Films that contain cobalt compared by net spin moment per atom, density of states near the Fermi level and work function

This entry covers 10 films that contain cobalt. Their net spin moment per atom, density of states near the Fermi level and work function come from PBEsol calculations run in GPAW 26.7.0. The structures used here come from an earlier relaxation with PBE.

```
crystal	crystal structure	film	net moment per atom (μB)	DOS within 0.2 eV of the Fermi level (states/eV per atom)	work function (eV)
Fe3Co2(0001)	–	8 Å, Co at the surface	2.29	0.91	3.68
Fe3CoPt(0001)	–	8 Å, Pt at the surface	2.07	0.90	4.98
Co4Rh(10-10)	–	11 Å, Rh at the surface	1.50	1.02	4.97
CoRh(11-20)	WC type	5.3 Å	1.48	1.36	4.63
Co2Ir(0001)	–	12 Å, Ir at the surface	1.19	1.02	5.54
CoPt(11-20)	R-3m	5.4 Å	1.17	1.31	4.99
CoCu2(110)	fluorite	3.9 Å	0.67	1.58	3.85
ZrTiCoSi2(100)	I-4m2	7.6 Å	0.15	0.76	4.14
VCo2Sn(110)	Heusler	4.3 Å	0.06	1.20	4.62
HfGa2Co3(110)	–	12 Å, Hf at the surface	0.00	0.65	4.22
```

The net spin moment per atom and the work function vary largely independently of each other across the table.